The values in the table were not taken from experiment but calculated with PBE+U in VASP 6.6.1: they gave the volume per atom and maximum atomic spin moment of 12 crystals of three elements. Only the mean atomic mass was independent of the calculations, being fixed by the formula of each crystal.

| crystal | structure | mean atomic mass (u) | volume per atom (Å³) | max. spin moment of an atom (μB) |
|---|---|---|---|---|
| GdMg9Pb4 | I4/mcm | 86.1 | 26.28 | 7.10 |
| Gd3AlP3 | Cmce | 84.5 | 22.27 | 6.96 |
| Gd4Pd3Bi8 | P-4m2 | 174.7 | 27.41 | 6.93 |
| GdRe4Si2 | P4_2/mnm | 136.9 | 16.30 | 6.89 |
| EuAl2Fe3 | P6/mmm | 62.2 | 16.37 | 6.73 |
| Fe4Bi2O9 | P2_1/c | 52.4 | 14.23 | 4.29 |
| InFeO3 | Cmcm | 43.7 | 12.25 | 4.24 |
| Fe3SO6 | R3 | 29.6 | 12.47 | 4.19 |
| Mn3Ni2O8 | Cmce | 31.6 | 10.76 | 3.09 |
| GaCo2O4 | I4_1/amd | 35.9 | 10.51 | 2.94 |
| Ni3SO6 | R-3 | 30.4 | 9.64 | 1.77 |
| NaNi2O3 | C2/m | 31.4 | 9.92 | 1.72 |

When the crystals were compared by maximum atomic spin moment and by volume per atom, a larger maximum atomic spin moment was mostly matched by a larger volume per atom. One exception was GdMg9Pb4. Its maximum atomic spin moment of 7.10 μB was larger than the 6.93 μB of Gd4Pd3Bi8, but its volume per atom of 26.28 Å³ was smaller than the 27.41 Å³ of Gd4Pd3Bi8. For the 7 entries that contain oxygen, the mean maximum atomic spin moment came to 3.18 μB, whereas the other entries gave 6.92 μB.